Calculations with PBEsol in VASP give the Debye temperature, estimated Vickers hardness, bulk modulus and mean nearest-neighbour distance of the 6 crystals that contain boron listed here.

```
crystal  structure  elastic Debye temperature (K)  estimated Vickers hardness (GPa)  bulk modulus (GPa)  mean nearest-neighbour distance (Å)
AlB3Sb4       Amm2                            373                                 8                  83                                2.330
InBAs2         R3m                            297                                 5                  72                                2.224
B2SbAs        P3m1                            551                                15                 119                                2.121
B4SbP3        Amm2                            783                                20                 147                                1.987
B6SbP5        P31m                            873                                22                 157                                1.978
GaB3N4       P-43m                           1232                                36                 316                                1.647
```

There is a tendency for the mean nearest-neighbour distance to be smaller where the bulk modulus is higher. The trend does not hold everywhere. Compared with InBAs2, AlB3Sb4 has a higher bulk modulus (83 GPa against 72 GPa), but its mean nearest-neighbour distance is larger (2.330 Å against 2.224 Å). Of the crystals in the table, AlB3Sb4 has the largest mean nearest-neighbour distance at 2.330 Å, and GaB3N4 has the smallest, at 1.647 Å.